### Table of electron affinity, ionisation energy and band gap for sheets that contain sulfur

Here you find 8 sheets that contain sulfur. For each of them, the electron affinity, ionisation energy and band gap were calculated with r2SCAN in GPAW, and the table shows the results. The structures used here come from an earlier relaxation with rev-vdW-DF2, not with the method of the present calculations.

```
crystal          form  electron affinity (eV)  ionisation energy (eV)  band gap (eV)
TiS2         4 layers                    6.18                     6.5           0.34
CoSBr    single layer                    5.77                     6.0           0.26
CrSBr    single layer                    5.36                     6.5           1.16
Ga2FeS4      2 layers                    3.92                     4.5           0.59
GeSnS2       2 layers                    3.84                     4.9           1.03
Ge2SeS       3 layers                    3.57                     4.9           1.32
GeS          2 layers                    3.44                     5.1           1.69
Ge4Se3S  single layer                    3.26                     4.7           1.44
```

Of all crystals in the table, GeS has the largest band gap (1.69 eV), and CoSBr has the smallest band gap (0.26 eV). Crystals with a larger band gap tend to have a smaller electron affinity. Not every pair fits. Take TiS2 (band gap 0.34 eV, electron affinity 6.18 eV) and CoSBr (band gap 0.26 eV, electron affinity 5.77 eV): TiS2 has the larger band gap, yet its electron affinity is larger. On average, the band gap is 1.37 eV for the 4 crystals that contain germanium. For the remaining crystals it is 0.59 eV.